We start from a table of 16 crystals with the half-Heusler structure. For each one it gives the mean nearest-neighbour distance, elastic constant C12, formation energy and maximum zone-centre phonon frequency without LO shift, as calculated with PET-OMat-S in UPET.

| crystal | mean nearest-neighbour distance (Å) | C12 (GPa) | formation energy (eV/atom) | max. phonon at Γ, no LO shift (cm⁻¹) |
|---|---|---|---|---|
| InAuBi | 2.99 | 62 | -0.09 | 87.97 |
| LaNiBi | 2.92 | 24 | -0.67 | 132.02 |
| InCuAu | 2.73 | 80 | -0.02 | 141.70 |
| GaAuSi | 2.64 | 70 | 0.07 | 181.39 |
| TaIrSn | 2.70 | 142 | -0.50 | 188.84 |
| TaIrGe | 2.61 | 178 | -0.58 | 192.30 |
| HfCoBi | 2.68 | 58 | -0.34 | 207.40 |
| ScPdSb | 2.76 | 77 | -1.01 | 209.58 |
| GaCuPt | 2.51 | 133 | -0.13 | 219.93 |
| MnAuSi | 2.60 | 89 | 0.05 | 221.99 |
| AlCuAg | 2.56 | 82 | 0.10 | 225.37 |
| WMoSi | 2.59 | 172 | 0.54 | 242.75 |
| HfAlAu | 2.72 | 101 | -0.53 | 245.83 |
| VRuSi | 2.47 | 159 | -0.26 | 274.45 |
| RuWSi | 2.52 | 206 | -0.14 | 301.41 |
| CoPdSi | 2.38 | 104 | -0.41 | 359.61 |

Looking down the mean nearest-neighbour distance column, the largest value belongs to InAuBi (2.99 Å) and the smallest to CoPdSi (2.38 Å). If we order the crystals by mean nearest-neighbour distance, the maximum zone-centre phonon frequency without LO shift mostly falls along the list. Not every pair follows this. Although ScPdSb has a larger mean nearest-neighbour distance than GaAuSi (2.76 Å against 2.64 Å), its maximum zone-centre phonon frequency without LO shift is higher (209.58 cm⁻¹ against 181.39 cm⁻¹).